The table below lists 6 films that contain molybdenum together with their work function and density of states near the Fermi level, all of which were calculated with AM05 in Quantum ESPRESSO. The structures used here were not relaxed with the same method but had been relaxed beforehand with PBEsol.

| crystal | crystal structure | film | work function (eV) | DOS within 0.2 eV of the Fermi level (states/eV per atom) |
|---|---|---|---|---|
| Nb2Mo7(111) | – | 8 Å, Nb at the surface | 3.510 | 0.825 |
| Fe2Mo7(111) | – | 8 Å, Fe at the surface | 4.289 | 0.762 |
| W2Mo7(111) | – | 8 Å, W at the surface | 4.132 | 0.658 |
| MoSi2(100) | I4/mmm | 8.0 Å | 4.751 | 0.575 |
| TiMoN2(10-10) | P-3m1 | 9.8 Å | 4.199 | 0.446 |
| HfMoN2(11-20) | P-6m2 | 8.8 Å | 3.971 | 0.440 |

For this set of crystals, the work function and the density of states near the Fermi level vary largely independently of one another. The density of states near the Fermi level ranges from 0.440 states/eV per atom for HfMoN2(11-20) up to 0.825 states/eV per atom for Nb2Mo7(111), so these two crystals mark the lowest and the highest density of states near the Fermi level in the table.